# Computed work function and net spin moment per atom of films that contain chromium

This page collects the work function and net spin moment per atom of 9 films that contain chromium, as calculated with PBEsol in VASP 6.6.1. Structures were not relaxed in these runs but taken from a prior relaxation with PBE.

```
crystal,crystal structure,film,work function (eV),net moment per atom (μB)
Cr3S4(001),C2/m,16.2 Å,5.20,1.19
Cr3SbP2(001),–,"9 Å, Sb at the surface",4.71,0.47
CrSb(11-20),NiAs type,8.0 Å,4.65,1.50
CrAu4(110),I4/m,13.8 Å,5.03,0.81
Nb3V2Cr(010),–,"14 Å, Cr at the surface",4.49,0.07
Ti2CrN3(010),Immm,6.3 Å,3.38,0.37
CrNiTe2(11-20),P-3m1,8.0 Å,4.66,0.68
Cr5Co2(001),–,"10 Å, Co at the surface",4.46,0.39
ZrCrRu2(110),P4/mmm,8.9 Å,4.29,0.47
```

Of all the entries, Cr3S4(001) comes out with the largest work function (5.20 eV) and Ti2CrN3(010) with the smallest work function (3.38 eV). A larger net spin moment per atom tends to go with a larger work function, although not in every case. This does not hold for CrSb(11-20) and Cr3SbP2(001). The net spin moment per atom of CrSb(11-20) is larger (1.50 μB against 0.47 μB), but its work function of 4.65 eV is smaller than the 4.71 eV of Cr3SbP2(001). Likewise, ZrCrRu2(110) and Nb3V2Cr(010) do not follow the trend. The net spin moment per atom of ZrCrRu2(110) is larger, at 0.47 μB against 0.07 μB for Nb3V2Cr(010), yet the work function of ZrCrRu2(110), 4.29 eV, is smaller than that of Nb3V2Cr(010), 4.49 eV.